Crystals of space group Pm: density of states near the Fermi level, mean nearest-neighbour distance and density

The following table holds calculated density of states near the Fermi level, mean nearest-neighbour distance and density for 8 crystals of space group Pm. We run all calculations with r2SCAN in VASP 6.6.1.

```
crystal      DOS within 0.2 eV of the Fermi level (states/eV per atom)  mean nearest-neighbour distance (Å)  density (g/cm³)
ZrTiV2Si4                                                          0.6                               2.4673             5.00
HfTiV2Si4                                                          0.6                               2.4611             6.31
HfTiRu2N2                                                          0.3                               2.0771            10.18
ZrTi3Si4                                                           0.3                               2.5066             4.64
Zr3TiSi4                                                           0.3                               2.5710             5.30
Pd3PtSi2Ge2                                                        0.2                               2.4501             9.54
TiPtRu2Si4                                                         0.2                               2.4265             8.06
HfSi3Ge2C2                                                         0.1                               2.0379             5.46
```

In most cases, a larger mean nearest-neighbour distance goes together with a lower density. One departure is seen for Pd3PtSi2Ge2, whose mean nearest-neighbour distance of 2.4501 Å is larger than the 2.0379 Å of HfSi3Ge2C2, while its density of 9.54 g/cm³ is higher than the 5.46 g/cm³ of HfSi3Ge2C2. A nearly equal mean nearest-neighbour distance (2.4673 Å for ZrTiV2Si4, 2.4501 Å for Pd3PtSi2Ge2) does not bring a similar density here, since the values are 5.00 g/cm³ and 9.54 g/cm³. Averaging the density gives 4.98 g/cm³ over the 3 crystals that contain zirconium and 7.91 g/cm³ over the others. HfTiRu2N2 shows the highest density in the table, at 10.18 g/cm³, while ZrTi3Si4 has the lowest, at 4.64 g/cm³.